**Results for point defects in crystals that contain silicon: outward shift of the neighbours and maximum shift of a host atom**

We computed outward shift of the neighbours and maximum shift of a host atom with PBE in GPAW 26.7.0 for 16 point defects in crystals that contain silicon, and the table gives the results.

```
crystal     crystal structure                                               defect  mean outward shift of neighbours (Å)  max. shift of a host atom (Å)
Si6GeC5                    Cm     Ge-on-C antisite (site 2 of 5), cell of 24 atoms                                   0.3                          0.508
Si3Ge2C                  Imm2                   Ge-on-C antisite, cell of 30 atoms                                   0.4                          0.409
Si11Ge                     Cm          Si vacancy (site 9 of 11), cell of 35 atoms                                  -0.1                          0.209
Si6Ge5Sn                   Cm           Si vacancy (site 4 of 6), cell of 23 atoms                                  -0.6                          2.217
TiSi                     Cmmm                         Ti vacancy, cell of 31 atoms                                  -0.1                          0.149
SiGe11                     Cm         Ge vacancy (site 11 of 11), cell of 23 atoms                                  -0.2                          0.237
Si5Ge2C                   I-4                   Ge-on-C antisite, cell of 32 atoms                                   0.4                          0.359
ZrSiC2                    R3m                         Si vacancy, cell of 27 atoms                                   0.5                          0.558
SiGeO4                   Cmmm  O vacancy (next to 2 Ge and 1 Si), cell of 23 atoms                                  -0.1                          0.163
SiGe7                    P3m1           Ge vacancy (site 5 of 7), cell of 31 atoms                                  -0.2                          0.293
SiTe2                       –           Si-on-Te antisite, sheet, cell of 36 atoms                                  -0.1                          0.383
Si                        R-3           Si vacancy (site 2 of 2), cell of 31 atoms                                   0.1                          0.706
SiGe                       Pm    Si-on-Ge antisite (site 1 of 4), cell of 32 atoms                                   0.0                          0.044
Co3IrSi3Ge                 R3                  Si-on-Ir antisite, cell of 32 atoms                                  -0.1                          0.322
Mg4SiGeO8                P3m1           Mg vacancy (site 2 of 2), cell of 27 atoms                                   0.1                          0.083
SiGe2                  Pmn2_1           Si vacancy (site 1 of 2), cell of 23 atoms                                  -0.2                          0.388
```

Looking at the maximum shift of a host atom, the Si vacancy in Si6Ge5Sn sits at the top with 2.217 Å, while the Si-on-Ge antisite in SiGe is at the bottom with 0.044 Å. In this table, the outward shift of the neighbours and the maximum shift of a host atom show no clear relation to each other.